# Maximum gap near the Fermi level and distance to the site's neighbours of point defects in crystals that contain tellurium, calculated values

I computed the maximum gap near the Fermi level and distance to the site's neighbours for 17 point defects in crystals that contain tellurium with PBEsol, using GPAW 26.7.0, and collect the results in the following table.

```json
[
  {"crystal": "CdTe", "crystal structure": "zinc blende", "defect": "Si-doped, cell of 32 atoms", "max. gap near the Fermi level (eV)": 0.5, "mean distance to neighbours (Å)": 2.53},
  {"crystal": "LiGaTe2", "crystal structure": "I-42d", "defect": "Al-doped, cell of 40 atoms", "max. gap near the Fermi level (eV)": 1.7, "mean distance to neighbours (Å)": 2.62},
  {"crystal": "Ba2GeTe2Se2", "crystal structure": "P2_1/m", "defect": "I-doped, cell of 28 atoms", "max. gap near the Fermi level (eV)": 0.4, "mean distance to neighbours (Å)": 3.05},
  {"crystal": "Li8TeS3", "crystal structure": "Pm-3m", "defect": "As-doped, cell of 48 atoms", "max. gap near the Fermi level (eV)": 2.0, "mean distance to neighbours (Å)": 2.56},
  {"crystal": "Al4Te2SeS", "crystal structure": "–", "defect": "P-doped, sheet, cell of 32 atoms", "max. gap near the Fermi level (eV)": 1.2, "mean distance to neighbours (Å)": 2.35},
  {"crystal": "ZnTe", "crystal structure": "P6_422", "defect": "Bi-doped, cell of 24 atoms", "max. gap near the Fermi level (eV)": 0.2, "mean distance to neighbours (Å)": 2.66},
  {"crystal": "Ca4Te3Se", "crystal structure": "Pm-3m", "defect": "12.5% Bi", "max. gap near the Fermi level (eV)": 1.3, "mean distance to neighbours (Å)": 3.19},
  {"crystal": "Zn2TeSe", "crystal structure": "P-4m2", "defect": "12.5% Sb", "max. gap near the Fermi level (eV)": 0.7, "mean distance to neighbours (Å)": 2.55},
  {"crystal": "AlCuTe2", "crystal structure": "I-42d", "defect": "Ge-doped, cell of 32 atoms", "max. gap near the Fermi level (eV)": 0.4, "mean distance to neighbours (Å)": 2.74},
  {"crystal": "ScSbTe2S", "crystal structure": "–", "defect": "25% Ge, sheet", "max. gap near the Fermi level (eV)": 0.9, "mean distance to neighbours (Å)": 2.92},
  {"crystal": "WTe2", "crystal structure": "–", "defect": "P-doped, sheet, cell of 36 atoms", "max. gap near the Fermi level (eV)": 1.1, "mean distance to neighbours (Å)": 2.41},
  {"crystal": "AlGaTeS2", "crystal structure": "Imm2", "defect": "I-doped, cell of 30 atoms", "max. gap near the Fermi level (eV)": 1.5, "mean distance to neighbours (Å)": 2.66},
  {"crystal": "Ga2In2TeSe3", "crystal structure": "–", "defect": "8.33% As, sheet", "max. gap near the Fermi level (eV)": 1.1, "mean distance to neighbours (Å)": 2.49},
  {"crystal": "BiSb3Te5Se", "crystal structure": "–", "defect": "20% P, sheet", "max. gap near the Fermi level (eV)": 0.7, "mean distance to neighbours (Å)": 2.64},
  {"crystal": "GaCuTe2", "crystal structure": "I-42d", "defect": "Sb-doped, cell of 32 atoms", "max. gap near the Fermi level (eV)": 0.3, "mean distance to neighbours (Å)": 2.56},
  {"crystal": "SrLi3GaTe4", "crystal structure": "P-43m", "defect": "Hg-doped, cell of 36 atoms", "max. gap near the Fermi level (eV)": 0.9, "mean distance to neighbours (Å)": 2.84},
  {"crystal": "Sb4AsTe4Br", "crystal structure": "–", "defect": "12.5% Mg, sheet", "max. gap near the Fermi level (eV)": 0.7, "mean distance to neighbours (Å)": 2.99}
]
```

I find the largest maximum gap near the Fermi level for As-doped Li8TeS3 (2.0 eV) and the smallest for Bi-doped ZnTe (0.2 eV). The maximum gap near the Fermi level and the distance to the site's neighbours do not appear to be related in any clear way here. The 3 crystals that contain lithium have a mean maximum gap near the Fermi level of 1.5 eV. For the others the mean is 0.8 eV.